## Electron affinity, surface energy, mean nearest-neighbour distance and band gap for a set of films with (001) faces

The table below lists the electron affinity, surface energy, mean nearest-neighbour distance and band gap of 20 films with (001) faces, all calculated with PBEsol in the unnamed code.

\begin{tabular}{lrrrrrr}
\hline
crystal & crystal structure & film & electron affinity (eV) & surface energy (J/m²) & mean nearest-neighbour distance (Å) & band gap (eV) \\
\hline
CaSO4(001) & Cmcm & 10.5 Å & 1.6 & 0.357 & 1.623 & 5.6 \\
ThGeO4(001) & I4\_1/a & 8.6 Å & 3.0 & 1.011 & 1.867 & 3.8 \\
Na2Be2O3(001) & P2\_1/c & 12.3 Å & 1.6 & 0.846 & 1.784 & 3.1 \\
Li2O(001) & Pnma & 8.7 Å & 1.1 & 0.661 & 1.886 & 2.7 \\
ZrTiO4(001) & P2/c & 10.2 Å & 3.8 & 1.099 & 1.927 & 2.3 \\
Sr5TeSe4(001) & I4/m & 12.6 Å & 2.5 & 0.365 & 3.079 & 2.0 \\
ZrSeO(001) & P2\_13 & 5.8 Å & 3.4 & 1.068 & 2.150 & 1.8 \\
Th2CeO6(001) & Immm & 11.7 Å & 2.7 & 1.316 & 2.295 & 1.8 \\
CuPbAsO4(001) & P-1 & 15.0 Å & 4.8 & 0.675 & 1.827 & 1.7 \\
Al2Ga2GeO8(001) & C2/m & 22.9 Å & 5.3 & 1.546 & 1.831 & 1.5 \\
Na3SbSe4(001) & I-43m & 11.1 Å & 4.5 & 0.248 & 2.692 & 1.2 \\
PbS(001) & rock salt & 8.9 Å & 3.6 & 0.307 & 2.853 & 0.9 \\
NaSb(001) & P2\_1/c & 11.0 Å & 2.7 & 0.232 & 3.022 & 0.8 \\
GaInO3(001) & C2/m & 5.9 Å & 5.9 & 1.229 & 1.889 & 0.8 \\
SnO2(001) & Pbcn & 7.9 Å & 6.6 & 1.563 & 2.020 & 0.7 \\
NbNiO4(001) & P2/c & 5.0 Å & 6.2 & 1.028 & 1.845 & 0.5 \\
Ag2SeO4(001) & Fddd & 15.7 Å & 5.8 & 0.352 & 1.849 & 0.4 \\
GeTe(001) & P4/nmm & 4.4 Å & 4.0 & 0.265 & 2.756 & 0.4 \\
CuWO4(001) & P2/c & 5.0 Å & 6.9 & 0.729 & 1.795 & 0.2 \\
BaFe2Se3(001) & Pnma & 4.5 Å & 4.6 & 0.602 & 2.473 & 0.2 \\
\hline
\end{tabular}

There is a tendency, rather than a strict rule, for a larger electron affinity to accompany a smaller band gap. Compare ZrTiO4(001) with NaSb(001). The electron affinity is 3.8 eV for ZrTiO4(001) and 2.7 eV for NaSb(001), so ZrTiO4(001) has the larger electron affinity, but its band gap is larger: 2.3 eV against 0.8 eV.